# A look at crystals that contain zinc through their band gap and mean nearest-neighbour distance

Using VASP and the PBEsol method, we computed the band gap and mean nearest-neighbour distance for 10 crystals that contain zinc, and the table gathers them in one place. Unlike the other columns, the mean atomic mass requires no calculation of the crystal. The formula alone fixes it.

```
crystal             band gap (eV)  mean nearest-neighbour distance (Å)  mean atomic mass (u)
ZnHg4S5 (I-4m2)             0.000                                2.487                 102.8
ZnInCdPd (P4mm)             0.000                                2.815                  99.8
Zn2AlCuTe4 (Aem2)           0.912                                2.568                  91.5
Zn3HgSe4 (P-43m)            0.560                                2.476                  89.1
ZrZnAg2Se4 (I-42m)          0.896                                2.505                  86.0
Cs6ZnSnS6 (Cm)              1.951                                2.778                  83.9
ZnCd6S7 (Cm)                1.086                                2.467                  68.9
ZnFe2Co4Si (R-3m)           0.000                                2.375                  55.1
ZnSeO3 (Pbca)               4.035                                1.778                  38.5
ZnF2 (rutile)               3.368                                2.028                  34.5
```

On the whole, the band gap and the mean atomic mass move in opposite directions: where the band gap is larger, the mean atomic mass is usually lower. The tendency does not hold everywhere. Compared with ZnFe2Co4Si, Zn2AlCuTe4 has a larger band gap (0.912 eV against 0.000 eV) but a higher mean atomic mass (91.5 u against 55.1 u).